Crystals that contain aluminium: calculated effective hole mass and band gap

Below are effective hole mass and band gap of 6 crystals that contain aluminium. They come from LDA calculations run in VASP. Structure relaxation was done separately, with HSE06. Unlike the other columns, the mean atomic mass follows from the formula and was not calculated.

| crystal | structure | hole mass (mₑ) | mean atomic mass (u) | band gap (eV) |
|---|---|---|---|---|
| Al2GaCd3Sb3Te3 | Cm | 0.09 | 101 | 0.4 |
| ZnAl4As4Se | R3m | 0.27 | 55 | 1.4 |
| Al2GeSe | I-42d | 0.52 | 51 | 1.2 |
| SrAlGaSe4 | P4/nbm | 0.70 | 71 | 1.7 |
| Sr2NbAlO6 | P4/mmm | 1.23 | 39 | 0.6 |
| Mg2AlAgS4 | I-42m | 1.66 | 39 | 2.2 |

Where the mean atomic mass is higher, the effective hole mass is usually smaller. One exception involves SrAlGaSe4 and ZnAl4As4Se. Of the two, SrAlGaSe4 has the higher mean atomic mass, 71 u to 55 u. Its effective hole mass, at 0.70 mₑ, is larger than the 0.27 mₑ of ZnAl4As4Se. The 3 crystals that contain selenium have a mean effective hole mass of 0.50 mₑ. The others average 0.99 mₑ.

With LDA, calculated band gaps tend to be smaller than measured ones.